## Table of calculated defect formation energy and gap between filled and empty levels: point defects in crystals that contain lead

Below are 10 point defects in crystals that contain lead, each with its defect formation energy and gap between filled and empty levels as calculated with PBE in Quantum ESPRESSO.

\begin{tabular}{lrrrr}
\hline
crystal & crystal structure & defect & defect formation energy (eV) & gap between filled and empty levels (eV) \\
\hline
Si4PbC5 & R3m & Pb interstitial, cell of 31 atoms & 9.3 & 0.00 \\
Si6SnPb & R3m & Pb vacancy, cell of 31 atoms & 1.1 & 0.00 \\
LiPbIO & C2/m & I vacancy, cell of 23 atoms & 2.9 & 0.00 \\
SiGe2Pb3C6 & P31m & C-on-Ge antisite, cell of 36 atoms & 4.4 & 0.07 \\
Pb4Te2SeS & C2/m & Se-on-Pb antisite (next to 1 S, 2 Se and 3 Te), cell of 32 atoms & 1.8 & 0.22 \\
Pb4TeSeS2 & R3m & S-on-Se antisite, −2\% biaxial strain in the (0001) plane, cell of 32 atoms & 0.0 & 0.29 \\
CaPbB4C4 & I422 & Pb-on-Ca antisite, cell of 40 atoms & 3.6 & 0.33 \\
BaPbS2O8 & Pmc2\_1 & S vacancy (site 2 of 2), cell of 23 atoms & 8.5 & 0.39 \\
PbGeO3 & R3c & Pb vacancy, cell of 29 atoms & 3.5 & 0.43 \\
ZrTiPb2O6 & P4mm & Pb vacancy, cell of 29 atoms & 4.0 & 0.57 \\
\hline
\end{tabular}

Averaged over the 3 crystals that contain silicon, the gap between filled and empty levels is 0.02 eV, compared with 0.32 eV for the rest. The defect formation energy does not follow the gap between filled and empty levels in any clear way here. All defects carry no charge. Their energies assume that atoms are exchanged with the pure elements.